**Calculated net spin moments per atom of crystals of four elements**

I used VASP with PBE+U to calculate the net spin moments per atom of 6 crystals of four elements. The table collects the results. Unlike the other columns, the mean atomic mass comes from the formula, not from the calculations.

| crystal | net moment per atom (μB) | mean atomic mass (u) |
|---|---|---|
| CsVMnF6 (Imma) | 0.0 | 39.2 |
| BaNaV2O6 (P4/mmm) | 0.1 | 35.8 |
| V2AgAuO4 (Ama2) | 0.0 | 58.8 |
| VGaO2F2 (C2/c) | 0.3 | 31.8 |
| Na2MnSiO4 (Pmn2_1) | 0.6 | 24.1 |
| LiMnCuF4 (Imma) | 0.7 | 28.8 |

In most pairs of crystals, the one with the larger net spin moment per atom has the lower mean atomic mass. One deviation concerns LiMnCuF4 and Na2MnSiO4: with 0.7 μB against 0.6 μB, LiMnCuF4 has the larger net spin moment per atom, yet its mean atomic mass, 28.8 u, is higher than the 24.1 u of Na2MnSiO4. I split the table into the 3 crystals that contain manganese and the others. The mean net spin moment per atom is 0.4 μB for the first group and 0.1 μB for the second.